The table lists 10 crystals that contain nickel with their volume per atom, degree of spin polarisation near the Fermi level, density and formation energy. All values come from AM05 calculations run in VASP 6.6.1.

| crystal | structure | volume per atom (Å³) | degree of spin polarisation (%) | density (g/cm³) | formation energy (eV/atom) |
|---|---|---|---|---|---|
| CoNiC2 | P4/mmm | 7.573 | 25.8 | 7.765 | 1.215 |
| NiCu | P2/m | 10.768 | 46.6 | 9.426 | 0.019 |
| CoNiCu3Pt | P4mm | 11.725 | 59.4 | 11.881 | 0.079 |
| MnFeCo3Ni3 | P4mm | 10.490 | 0.7 | 9.174 | −0.003 |
| Fe3CoNiPt | P4mm | 11.731 | 64.7 | 11.330 | −0.041 |
| MnAlNiSn | F-43m | 14.919 | 65.2 | 7.216 | 0.141 |
| NiAu | R-3m | 13.879 | 67.0 | 15.294 | 0.169 |
| VNi2Sb | Heusler | 13.313 | 59.9 | 9.046 | −0.096 |
| Mn2ZnNi | P4/mmm | 12.269 | 47.3 | 7.916 | 0.090 |
| FeNiSb | half-Heusler | 15.881 | 78.8 | 8.236 | 0.039 |

- Put the degree of spin polarisation near the Fermi level next to the volume per atom. Where the degree of spin polarisation near the Fermi level is higher, the volume per atom is mostly larger as well.
- Not every pair follows this. For CoNiC2, the degree of spin polarisation near the Fermi level is 25.8 %, above the 0.7 % of MnFeCo3Ni3. But the volume per atom of CoNiC2 is 7.573 Å³, which is smaller than the 10.490 Å³ of MnFeCo3Ni3.
- Group the crystals. The 4 that contain cobalt have a mean degree of spin polarisation near the Fermi level of 37.6 %. The remaining ones have a mean of 60.8 %.
- FeNiSb has the highest degree of spin polarisation near the Fermi level here, 78.8 %. MnFeCo3Ni3 has the lowest, 0.7 %.

We should keep in mind that not all of these crystals may be makeable. Calculations of this kind cannot show that. Some exist only on paper.